Below are 13 crystals of space group P3m1 with their elastic constant C11, elastic constant C12, minimum direct gap and Young's modulus. The values come from calculations with PBE+D3(BJ), run in VASP 6.6.1.

| crystal | C11 (GPa) | C12 (GPa) | minimum direct gap (eV) | Young's modulus (GPa) |
|---|---|---|---|---|
| Pb2I3Br | 25 | 10.9 | 2.21 | 17 |
| Sn2I3Br | 27 | 10.7 | 1.69 | 18 |
| Bi2Te2ICl | 47 | 17.7 | 1.04 | 31 |
| ZnCdAsI | 73 | 32.2 | 0.21 | 32 |
| Sb2Te2ICl | 52 | 18.4 | 0.61 | 35 |
| GaTlSeS | 69 | 22.3 | 0.25 | 41 |
| As2Te2ICl | 69 | 21.8 | 0.81 | 44 |
| ZrAsBr | 91 | 19.5 | 1.60 | 51 |
| ZrHfSn2S8 | 133 | 30.2 | 1.57 | 57 |
| HfAsI | 92 | 19.8 | 1.73 | 57 |
| TiPBr | 113 | 22.7 | 1.20 | 64 |
| ZrPtS4 | 158 | 41.3 | 1.16 | 68 |
| ScGaO3 | 291 | 106.6 | 1.73 | 132 |

Pb2I3Br has the largest minimum direct gap in the table, 2.21 eV. ZnCdAsI has the smallest minimum direct gap, 0.21 eV. In this table, the elastic constant C12 does not clearly track the minimum direct gap. The elastic constant C12 of GaTlSeS (22.3 GPa) is close to that of TiPBr (22.7 GPa). The minimum direct gap, though, is 0.25 eV for GaTlSeS and 1.20 eV for TiPBr. Crystals that contain bromine, 4 of them, have a mean minimum direct gap of 1.68 eV. The remaining ones have a mean of 1.01 eV.